### Mean nearest-neighbour distance and maximum zone-centre phonon frequency without LO shift for crystals that contain titanium

The table lists the mean nearest-neighbour distance and maximum zone-centre phonon frequency without LO shift of 10 crystals that contain titanium, calculated with SevenNet-l3i5+D3(BJ) in SevenNet. The mean atomic mass is not calculated but follows from the formula.

| crystal | mean nearest-neighbour distance (Å) | max. phonon at Γ, no LO shift (cm⁻¹) | mean atomic mass (u) |
|---|---|---|---|
| TiPbBr6 (P312) | 2.5926 | 231.2 | 91.81 |
| Ti2NiPtGe2 (P-4m2) | 2.4547 | 290.6 | 82.46 |
| TiZn2PbO6 (R3) | 1.9754 | 656.6 | 48.18 |
| La2Ti2O7 (Cmc2_1) | 1.9803 | 784.2 | 44.14 |
| BaSrTi2O6 (Amm2) | 2.0735 | 707.4 | 41.67 |
| TiS3 (P2_1/m) | 2.2457 | 520.8 | 36.01 |
| BaTiAl2O6 (R32) | 1.9258 | 793.6 | 33.52 |
| Mg3Ti2ZnSi2O12 (P1) | 1.7820 | 975.6 | 24.11 |
| MgTiO3 (P4mm) | 1.8849 | 820.8 | 24.03 |
| TiSi4C5 (R3m) | 1.8949 | 846.0 | 22.03 |

Crystals with a higher maximum zone-centre phonon frequency without LO shift mostly have a smaller mean nearest-neighbour distance. The tendency fails for La2Ti2O7 compared with TiZn2PbO6: maximum zone-centre phonon frequency without LO shift 784.2 cm⁻¹ against 656.6 cm⁻¹, yet mean nearest-neighbour distance 1.9803 Å against 1.9754 Å, so its mean nearest-neighbour distance is larger despite its higher maximum zone-centre phonon frequency without LO shift. The highest maximum zone-centre phonon frequency without LO shift belongs to Mg3Ti2ZnSi2O12 (975.6 cm⁻¹), the lowest maximum zone-centre phonon frequency without LO shift to TiPbBr6 (231.2 cm⁻¹).